## Values of formation energy and band gap calculated for crystals of space group P-1 that contain phosphorus

Below are the formation energy and band gap of 10 crystals of space group P-1 that contain phosphorus, obtained from PBEsol calculations in VASP 6.6.1. The column of mean atomic mass is fixed by the composition and does not depend on the calculations.

```
crystal,mean atomic mass (u),formation energy (eV/atom),band gap (eV)
RuP4,45.0,-0.52,1.1
In2PO5,42.6,-1.96,2.2
Al2PO5,20.6,-2.59,3.5
Zr7P4O8,46.9,-2.40,0.5
Sr2ZrHfP4,71.1,-1.09,0.0
Ca2MgP2H4O10,17.4,-2.37,5.5
MnP4,35.8,-0.47,0.4
Zn2PHO5,27.0,-1.82,3.3
NaP3H2O9,17.5,-2.00,5.5
Cd3AuP6,72.0,0.04,0.0
```

Crystals that contain hydrogen, 3 in number, average 4.8 eV in band gap, while the remainder average 1.1 eV. Ordered by band gap, the crystals fall roughly into the reverse order of mean atomic mass. RuP4 is an exception: its band gap is larger than that of MnP4 (1.1 eV against 0.4 eV), yet its mean atomic mass is higher (45.0 u against 35.8 u).